Using SIESTA with PBEsol+D3, we computed the minimum direct gap and ionisation energy of 6 films with (110) faces, and the table reports the results. Relaxation of the crystal structures had been carried out earlier, with PBE.

\begin{tabular}{lrrrr}
\hline
crystal & crystal structure & film & minimum direct gap (eV) & ionisation energy (eV) \\
\hline
AlSb(110) & zinc blende & 8.8 Å & 1.26 & 4.753 \\
InP(110) & zinc blende & 8.4 Å & 1.31 & 5.201 \\
Ga2InP3(110) & Cmc2\_1 & 11.7 Å & 1.66 & 5.238 \\
AlAs(110) & zinc blende & 4.1 Å & 2.16 & 5.598 \\
SiC(110) & zinc blende & 6.2 Å, H-capped & 2.38 & 5.127 \\
AlN(110) & zinc blende & 9.3 Å & 2.88 & 5.723 \\
\hline
\end{tabular}

- Crystals with a larger minimum direct gap tend to have a higher ionisation energy as well, although the trend is not strict.
- Compared with Ga2InP3(110), SiC(110) has a larger minimum direct gap (2.38 eV versus 1.66 eV) but an ionisation energy that is lower (5.127 eV versus 5.238 eV), contrary to the general tendency.
- The highest ionisation energy in the table belongs to AlN(110) (5.723 eV), and the lowest to AlSb(110) (4.753 eV).